### Point defects in crystals that contain platinum compared by change in volume per atom and distance to the site's neighbours

Calculations with PET-OMAD-S in UPET give the change in volume per atom and distance to the site's neighbours of the 12 point defects in crystals that contain platinum collected in the table.

| crystal | crystal structure | defect | change in volume (%) | mean distance to neighbours (Å) |
|---|---|---|---|---|
| Pt2B | P6_3/mmc | 6.25% Ir | -0.6 | 2.133 |
| CoPtSi4 | R-3m | 25% Ga | 1.2 | 2.534 |
| PtBiSb | R3 | Si-doped, cell of 24 atoms | -1.7 | 2.536 |
| Hf2PtIrSi2 | Pmc2_1 | Au-doped, cell of 24 atoms | 0.5 | 2.538 |
| NiPt3Si3Ge | Pm | Ga-doped, cell of 32 atoms | 0.3 | 2.627 |
| PtRu | P4/mmm | 6.25% Pd, −1.6% biaxial strain in the (001) plane | 0.0 | 2.699 |
| PdPtSi2 | P2_1/m | In-doped, −3% biaxial strain in the (010) plane, cell of 32 atoms | 1.4 | 2.708 |
| AlCuPt2 | P4/mmm | Sn-doped, cell of 32 atoms | 1.6 | 2.746 |
| PtSn | NiAs type | 12.5% Ag | 1.3 | 2.786 |
| In7Pt3 | Im-3m | 3.57% Hg | 0.0 | 2.820 |
| LaPtSb | half-Heusler | Cd-doped, cell of 24 atoms | 0.3 | 3.028 |
| SrPtAs | P6_3/mmc | 25% Ca | -2.4 | 3.185 |

There is no obvious connection here between distance to the site's neighbours and change in volume per atom. The change in volume per atom ranges from -2.4 % for SrPtAs with 25% Ca to 1.6 % for Sn-doped AlCuPt2. Although Si-doped PtBiSb and Au-doped Hf2PtIrSi2 are almost alike in distance to the site's neighbours (2.536 Å against 2.538 Å), they are clearly apart in change in volume per atom, with -1.7 % and 0.5 %.